A survey of density and mean nearest-neighbour distance in crystals of space group P4mm

Here we compare 15 crystals of space group P4mm in terms of their density and mean nearest-neighbour distance. The values were computed with EAM, using LAMMPS 22 Jul 2025. The mean atomic mass column needs no calculation, since it is fixed by the formula of each crystal.

| crystal | density (g/cm³) | mean nearest-neighbour distance (Å) | mean atomic mass (u) |
|---|---|---|---|
| FeCo2Pd | 9.47 | 2.5121 | 70.0 |
| FeCoNi2 | 8.66 | 2.4992 | 58.0 |
| FeCoNiPd | 9.56 | 2.4740 | 70.0 |
| Fe2Co3Pt3 | 14.65 | 2.5001 | 109.2 |
| Fe3Cu5 | 8.47 | 2.5411 | 60.7 |
| Ni2PdPt | 13.60 | 2.5284 | 104.7 |
| TiTaW2 | 14.86 | 2.7782 | 149.1 |
| FeCo3Ni3Pd | 9.18 | 2.5080 | 64.4 |
| Fe2Co3Pd3 | 9.90 | 2.5259 | 76.0 |
| Co3Ni3Pt2 | 13.24 | 2.5364 | 92.9 |
| Fe2Pd3Pt3 | 15.19 | 2.6787 | 127.0 |
| CoNiPd2Pt2 | 14.74 | 2.6067 | 120.1 |
| Fe2Co3Ni3 | 8.63 | 2.5074 | 58.1 |
| Co2Ni2PdPt3 | 15.01 | 2.6004 | 115.9 |
| Au5Pd3 | 16.78 | 2.8070 | 163.0 |

Crystals with a higher mean atomic mass mostly show a larger mean nearest-neighbour distance too, even if a few do not follow this pattern. Compare Fe2Co3Pt3 with Fe3Cu5. Although Fe2Co3Pt3 has the higher mean atomic mass (109.2 u versus 60.7 u), its mean nearest-neighbour distance of 2.5001 Å is smaller than that of Fe3Cu5, which is 2.5411 Å. The mean nearest-neighbour distance is largest for Au5Pd3 (2.8070 Å) and smallest for FeCoNiPd (2.4740 Å). Along Fe2Co3Ni3 2.5074 Å, Fe2Co3Pd3 2.5259 Å, Fe2Co3Pt3 2.5001 Å, in which one element descends its group of the periodic table, the mean nearest-neighbour distance moves up and down rather than in one direction. Not every crystal considered here need be one that can be made. Some exist only on paper, and calculations of this kind cannot settle the question.